# Calculated minimum direct gaps of crystals of space group F-43m

The table lists the minimum direct gaps of 8 crystals of space group F-43m, calculated with RPBE in GPAW. These calculations were performed on structures previously relaxed with PBEsol. Unlike the other columns, the mean atomic mass was derived from the chemical formula rather than from the calculations.

```
crystal     minimum direct gap (eV)  mean atomic mass (u)
BaSrZrSnO6                      4.5                    53
BaSrHfSnO6                      4.2                    62
BaSrTiSnO6                      3.2                    49
KCaZrTaO6                       2.8                    45
KCaZrNbO6                       2.5                    36
Rb8GeSnS8                       2.3                    63
KCaZrBiO6                       1.8                    48
BaNaZrBiO6                      1.6                    56
```

Among these crystals, the minimum direct gap reached its maximum of 4.5 eV for BaSrZrSnO6 and its minimum of 1.6 eV for BaNaZrBiO6. The mean atomic mass and the minimum direct gap did not show any consistent trend with respect to each other in this set. The series BaSrTiSnO6 3.2 eV, BaSrZrSnO6 4.5 eV, BaSrHfSnO6 4.2 eV differed only in one element, taken from successive rows of the same group, yet the minimum direct gap varied non-monotonically. The calculations say nothing about whether each of these crystals can be prepared. Some have only been proposed in theory.